Calculated Young's modulus and density of crystals that contain carbon

The Young's modulus and density shown here for 10 crystals that contain carbon come from r2SCAN calculations run in the unnamed code.

```
crystal          Young's modulus (GPa)  density (g/cm³)
Nb3CN2 (I4/mmm)                  420.7              8.0
SnC (rock salt)                  276.7              8.1
NbAlC2 (P3m1)                    155.8              4.8
Na2PdC2 (P-3m1)                   56.4              3.3
Si6Ge2Sn3C (P3)                  137.6              4.4
TaW2MoC4 (Pmm2)                  587.1             13.5
NbRuCN (R3m)                     234.8              8.5
VW2MoC4 (Pmm2)                   565.1             11.5
SnC7 (P-43m)                     488.5              5.2
ZrC (NiAs type)                  337.9              6.6
```

The highest density in the table belongs to TaW2MoC4, at 13.5 g/cm³, and the lowest density belongs to Na2PdC2, at 3.3 g/cm³. Crystals with a higher density tend to have a higher Young's modulus as well. Not every pair fits. The density of NbRuCN is higher than that of SnC7 (8.5 g/cm³ against 5.2 g/cm³), and still the Young's modulus of NbRuCN is lower (234.8 GPa against 488.5 GPa).

These calculations don't settle whether all of the crystals can be made, and some have so far appeared only on paper.